Lattice parameter a, Poisson's ratio, Young's modulus and Debye temperature in crystals of space group P31m

The table lists the lattice parameter a, Poisson's ratio, Young's modulus and Debye temperature of 17 crystals of space group P31m, all calculated with PBE in VASP.

```
crystal        a (Å)  Poisson's ratio  Young's modulus (GPa)  elastic Debye temperature (K)
Al3Ga3Sb3AsP2  7.188            0.250                   87.9                            321
Al3GaIn2P6     6.907            0.266                  102.7                            401
B6AsP2N3       5.081            0.183                  385.5                           1043
Hf2TiSi3C6     5.770            0.318                  183.6                            482
Sc5AlN6        6.326            0.312                  180.4                            621
ScAl5N6        5.551            0.272                  249.6                            813
Al6As3P2N      6.626            0.266                  117.4                            464
B6As2PN3       5.149            0.217                  324.8                            878
Al3In3Sb2As3P  7.423            0.273                   72.7                            273
Mg3Si2SnN6     5.562            0.270                  192.7                            644
Zn5BeO6        5.515            0.337                  136.2                            462
B6Sb3As2P      6.110            0.156                  236.9                            570
Al2In3BN6      5.624            0.301                  189.2                            522
Si5SnC6        5.493            0.177                  379.3                            921
Al2GaIn3N6     5.815            0.286                  188.3                            501
Al3In3SbAs3P2  7.265            0.274                   79.2                            297
Al3Ga2InSb6    7.682            0.255                   66.9                            249
```

The Young's modulus is highest for B6AsP2N3 and lowest for Al3Ga2InSb6: 385.5 GPa against 66.9 GPa. Crystals with a higher Young's modulus mostly have a higher Debye temperature as well. Compare Al2In3BN6 and Sc5AlN6. The Young's modulus of Al2In3BN6 is higher, 189.2 GPa against 180.4 GPa, but its Debye temperature is lower: 522 K against 621 K.